**Point defects in crystals that contain oxygen: maximum shift of a host atom, outward shift of the neighbours and defect formation energy**

Using SevenNet, the maximum shift of a host atom, outward shift of the neighbours and defect formation energy were calculated at the SevenNet-l3i5+D3(BJ) level for 11 point defects in crystals that contain oxygen, and the values are summarised in the following table.

| crystal | crystal structure | defect | max. shift of a host atom (Å) | mean outward shift of neighbours (Å) | defect formation energy (eV) |
|---|---|---|---|---|---|
| GeSnO4 | Cmmm | Ge vacancy, cell of 23 atoms | 0.261 | 0.1 | 11.57 |
| AlGaO3 | C2/m | O vacancy (next to 1 Al and 3 Ga), cell of 29 atoms | 0.336 | -0.1 | 6.44 |
| Mg3ZnS3O | Amm2 | Mg vacancy (next to 2 O), cell of 31 atoms | 0.511 | 0.5 | 4.64 |
| CeSO | P3m1 | O vacancy (site 2 of 3), cell of 35 atoms | 0.338 | 0.1 | 5.09 |
| Li2O | antifluorite | Li vacancy, cell of 47 atoms | 0.180 | 0.1 | 3.39 |
| Zn3CdO4 | P3m1 | Zn-on-Cd antisite, cell of 32 atoms | 0.238 | -0.2 | -1.07 |
| InHO2 | Pmn2_1 | In vacancy, cell of 31 atoms | 0.429 | 0.2 | 9.25 |
| GeSn3O8 | P2/m | O vacancy (site 1 of 4), cell of 23 atoms | 0.106 | 0.0 | 4.36 |
| Ta3NbO10 | Pm | O vacancy (site 7 of 10), cell of 27 atoms | 0.682 | 0.7 | 5.29 |
| Ba2HfTiO6 | Pmm2 | Hf-on-Ti antisite, cell of 40 atoms | 0.128 | 0.1 | -1.40 |
| ZrHfTi2O8 | Cm | O vacancy (site 2 of 8), cell of 35 atoms | 0.290 | 0.1 | 5.47 |

Crystals with a larger outward shift of the neighbours generally have a larger maximum shift of a host atom as well. This tendency is not without exceptions. The Li vacancy in Li2O has a larger outward shift of the neighbours than the O vacancy in AlGaO3 (0.1 Å against -0.1 Å), yet its maximum shift of a host atom is smaller (0.180 Å against 0.336 Å).

The O vacancy in GeSn3O8 and the Zn-on-Cd antisite in Zn3CdO4 likewise run against the trend, since the O vacancy in GeSn3O8 has the larger outward shift of the neighbours (0.0 Å against -0.2 Å) but a smaller maximum shift of a host atom (0.106 Å against 0.238 Å). The largest outward shift of the neighbours in the table is that of the O vacancy in Ta3NbO10 (0.7 Å), and the smallest is that of the Zn-on-Cd antisite in Zn3CdO4 (-0.2 Å). All defects are treated in the neutral charge state, with the elemental phases as the reservoirs for added or removed atoms.